Calculated formation energy and band gap of crystals of space group R-3

Using r2SCAN+D3(BJ) in VASP, I worked out the formation energy and band gap for 10 crystals of space group R-3, and these calculated values make up the table below. It should be said that the mean atomic mass is taken from the formula and is not an output of the calculations.

| crystal | mean atomic mass (u) | formation energy (eV/atom) | band gap (eV) |
|---|---|---|---|
| ScCl3 | 37.8 | -2.482 | 4.1 |
| MgGeO3 | 29.0 | -2.449 | 4.9 |
| AlCl3 | 33.3 | -1.825 | 6.1 |
| ScSiSe3 | 62.0 | -1.226 | 1.5 |
| SbI3 | 125.6 | -0.649 | 2.3 |
| SiSbS3 | 49.2 | -0.503 | 1.1 |
| VSn2Se6 | 84.7 | -0.487 | 0.0 |
| Ni2PtSe6 | 87.4 | -0.368 | 0.0 |
| InGeTe3 | 114.0 | -0.267 | 0.9 |
| SiSbTe3 | 106.5 | -0.135 | 0.7 |

The formation energy ranges from -2.482 eV/atom for ScCl3 up to -0.135 eV/atom for SiSbTe3. There is a general tendency for the formation energy to be lower where the band gap is larger. AlCl3 goes against this. Its band gap is larger than that of ScCl3 (6.1 eV against 4.1 eV), yet its formation energy is higher (-1.825 eV/atom against -2.482 eV/atom). Averaged over the 3 crystals that contain antimony, the formation energy is -0.429 eV/atom, compared with -1.301 eV/atom for the rest.